**Calculated net spin moment per atom outside the frozen 4f shells and formation energy for crystals that contain europium**

This table contains 6 crystals that contain europium with their net spin moment per atom outside the frozen 4f shells and formation energy, calculated with PBE+U in VASP.

```
crystal,structure,"net moment per atom, without frozen 4f (μB)",formation energy (eV/atom)
Eu2TbCo3Pb,Cmcm,1.669,-0.029
Nd2EuSe4,I-42d,1.000,-2.211
EuHo2O4,Pnma,1.000,-3.757
Eu3Dy10Mg7Fe4,R3m,0.778,0.065
EuHoGa5Pd3,Cmc2_1,0.712,-0.657
PrEuPt8C2,P6/mmm,0.583,-0.252
```

Among the crystals listed, formation energy is highest for Eu3Dy10Mg7Fe4 and lowest for EuHo2O4, with 0.065 eV/atom and −3.757 eV/atom respectively. Net spin moment per atom outside the frozen 4f shells and formation energy show no clear relation in this table.